Calculations with LDA in VASP supplied the work function and density of states near the Fermi level shown here for 6 films with (11-20) faces that contain germanium. Relaxation of the structures had been done with r2SCAN ahead of these runs.

| crystal | crystal structure | film | work function (eV) | DOS within 0.2 eV of the Fermi level (states/eV per atom) |
|---|---|---|---|---|
| CaSiGe(11-20) | R3m | 5.8 Å | 3.80 | 0.792 |
| VGe2(11-20) | P6_222 | 6.3 Å | 4.42 | 0.656 |
| Si3Ge3Sn2C2(11-20) | R3m | 7.5 Å | 4.66 | 0.281 |
| Ge5C(11-20) | P3m1 | 5.7 Å | 4.86 | 0.374 |
| Si3Ge2C(11-20) | P3m1 | 7.3 Å | 4.90 | 0.189 |
| Si3Ge4C(11-20) | P3m1 | 5.6 Å | 4.92 | 0.250 |

As a rule, though not always, the entries with a larger work function show a lower density of states near the Fermi level. Ge5C(11-20) and Si3Ge3Sn2C2(11-20) run against this tendency: Ge5C(11-20) has the larger work function of the two (4.86 eV against 4.66 eV), yet its density of states near the Fermi level is higher (0.374 states/eV per atom against 0.281 states/eV per atom). CaSiGe(11-20) has the highest density of states near the Fermi level in the table, at 0.792 states/eV per atom, and Si3Ge2C(11-20) the lowest, at 0.189 states/eV per atom.